Calculated distance to the site's neighbours and change in volume per atom for point defects in crystals that contain boron

Below are distance to the site's neighbours and change in volume per atom of 8 point defects in crystals that contain boron. All values come from PET-OMat-S calculations run in UPET.

\begin{tabular}{lrrrr}
\hline
crystal & crystal structure & defect & mean distance to neighbours (Å) & change in volume (\%) \\
\hline
Ga2InBAs4 & Pm & Sn-doped, cell of 32 atoms & 2.705 & 1.844 \\
MgHfB4 & Pmmm & Li-doped, cell of 24 atoms & 2.486 & -0.881 \\
BAs & zinc blende & Hg-doped, cell of 32 atoms & 2.459 & 5.484 \\
WB2 & P6\_3/mmc & 25\% Ta & 2.404 & 1.507 \\
LuNi2B2C & I4/mmm & 10\% Cu & 2.155 & 0.540 \\
FeCoB2 & Amm2 & Cr-doped, cell of 24 atoms & 2.147 & 0.690 \\
RuB2 & Pmmn & Al-doped, cell of 24 atoms & 2.134 & 4.941 \\
CuBC4N4 & P-43m & As-doped, cell of 40 atoms & 1.656 & 3.504 \\
\hline
\end{tabular}

Knowing the change in volume per atom of a crystal here says little about its distance to the site's neighbours. The change in volume per atom ranges from -0.881 % for Li-doped MgHfB4 to 5.484 % for Hg-doped BAs.